The following table contains calculated values of formation energy and mean nearest-neighbour distance for 13 crystals that contain tantalum. The calculations were carried out in VASP 6.6.1 with r2SCAN.

```
crystal             formation energy (eV/atom)  mean nearest-neighbour distance (Å)
Ta3Nb3W2 (Pmmm)                          −0.01                                2.818
TiTa2Ru3 (P4/mmm)                        −0.51                                2.698
TaCoIrRu (Pmmm)                          −0.36                                2.677
Ta3Co2Cu (P4/mmm)                         0.06                                2.666
Ta6WGe7 (C2/m)                            0.06                                2.625
TaW3Si8 (Immm)                           −0.31                                2.621
TaNbMo2As8 (Pm)                          −0.42                                2.579
TaWSi2Ge2 (C2)                           −0.07                                2.543
Hf3Ta3Al2C4 (P3m1)                       −0.80                                2.334
ZrTaPb2O6 (P4/mmm)                       −2.48                                2.202
Ta5V3N8 (Fmm2)                           −1.32                                2.154
TaV2N3 (I4/mmm)                          −1.13                                2.025
LiTa2O5 (Pnma)                           −2.76                                1.909
```

For the 4 crystals that contain tungsten, the formation energy averages −0.08 eV/atom. The remaining crystals average −1.08 eV/atom. A higher formation energy mostly goes with a larger mean nearest-neighbour distance in this table, but not in every case. An exception to this tendency is formed by TaWSi2Ge2 and TiTa2Ru3. The formation energy of TaWSi2Ge2 is higher (−0.07 eV/atom against −0.51 eV/atom), yet its mean nearest-neighbour distance (2.543 Å) is smaller than that of TiTa2Ru3 (2.698 Å).

Calculations like these are not able to show that every one of these crystals can be made. A number of them exist only on paper.